**Calculated mean nearest-neighbour distance and formation energy for crystals of space group Immm**

This memo covers 12 crystals of space group Immm. For each one the table gives the mean nearest-neighbour distance and formation energy, calculated with MACE-MPA-0 in MACE.

| crystal | mean nearest-neighbour distance (Å) | formation energy (eV/atom) |
|---|---|---|
| HfSi2SnO8 | 1.8508 | -2.63 |
| HfGeSn2O8 | 1.9906 | -2.23 |
| Ti2TaNbO8 | 2.0113 | -2.96 |
| ZrV2N3 | 2.0530 | -1.19 |
| YAl2N3 | 2.0843 | -1.15 |
| Hf3V2N5 | 2.1580 | -1.49 |
| Sr2CuO3 | 2.1635 | -2.22 |
| TaNb2C3 | 2.2367 | -0.58 |
| Lu2Sc3N5 | 2.2851 | -1.93 |
| Co3Ni2Si10 | 2.3219 | -0.46 |
| MnCo5NiPt | 2.5506 | -0.02 |
| MgZn2Se3 | 2.6803 | -0.69 |

The data show a positive link between mean nearest-neighbour distance and formation energy, although some crystals may not follow it. One exception is Sr2CuO3: its mean nearest-neighbour distance is larger than that of ZrV2N3 (2.1635 Å against 2.0530 Å), yet its formation energy is lower (-2.22 eV/atom against -1.19 eV/atom). The 4 crystals that contain oxygen have a mean formation energy of -2.51 eV/atom. For the others the mean is -0.94 eV/atom. Of all entries, MnCo5NiPt shows the highest formation energy (-0.02 eV/atom), while Ti2TaNbO8 shows the lowest formation energy (-2.96 eV/atom).